For 16 crystals of space group Pmm2 that contain nitrogen, the Poisson's ratio, transverse speed of sound, density and lattice parameter a were calculated with MACE-MPA-0, using MACE, and the results are collected in the following table.

```
crystal	Poisson's ratio	transverse speed of sound (km/s)	density (g/cm³)	a (Å)
TaWCN	0.33	3.04	15.353	2.856
Hf2SeN	0.32	2.34	11.786	3.145
TaVN2	0.32	3.44	10.891	2.789
Hf2Ti2CN3	0.25	4.16	9.723	3.143
ZrHfNb2N4	0.28	4.16	9.358	3.101
HfNb2VN4	0.28	3.79	9.312	3.024
Mo2AsN	0.39	2.43	8.873	2.906
HfTi2NbN4	0.30	3.74	8.364	3.095
Zr3HfC2N2	0.23	4.55	8.345	3.286
CrMoN2	0.30	4.52	8.029	2.758
VMoN2	0.31	4.36	7.737	2.774
NbVCN	0.35	4.05	6.904	2.766
TiNbN2	0.31	4.60	6.758	2.784
ZrTiCr2N4	0.31	3.75	6.417	3.056
GaIn3As3N	0.34	2.00	5.621	3.993
Al2GaBN4	0.27	5.31	4.127	2.985
```

Within this set, the highest transverse speed of sound belongs to Al2GaBN4 (5.31 km/s), while the lowest transverse speed of sound is found for GaIn3As3N (2.00 km/s). A higher Poisson's ratio is, for the most part, accompanied by a lower transverse speed of sound. TiNbN2 departs from this trend. Its Poisson's ratio is higher than that of Hf2Ti2CN3 (0.31 against 0.25), yet its transverse speed of sound is higher (4.60 km/s against 4.16 km/s). A similar exception is presented by VMoN2 and HfNb2VN4. Of the two, VMoN2 has the higher Poisson's ratio (0.31 and 0.28, respectively), while its transverse speed of sound of 4.36 km/s is nonetheless higher than the value of 3.79 km/s obtained for HfNb2VN4. Calculations of this kind do not establish whether all of these crystals can be made, and some of them exist only on paper.